This table collects the maximum atomic spin moment, density of states near the Fermi level and degree of spin polarisation near the Fermi level of 6 crystals of three elements. Each value was calculated in VASP with MVS. The crystal structures used in these calculations had previously been relaxed with PBEsol.

```
crystal  structure  max. spin moment of an atom (μB)  DOS within 0.2 eV of the Fermi level (states/eV per atom)  degree of spin polarisation (%)
Mn2CdCo      F-43m                               3.6                                                        1.0                               66
CrCo2Ge    Heusler                               2.4                                                        0.7                               68
YFe2Ge2     I4/mmm                               2.6                                                        0.7                               53
Co2AuSn     P4/mmm                               1.4                                                        1.2                               66
MgMn2Co      F-43m                               3.6                                                        1.0                               67
FeNiPd2     P4/mmm                               3.4                                                        0.6                               59
```

No clear trend connects the maximum atomic spin moment with the density of states near the Fermi level among these crystals.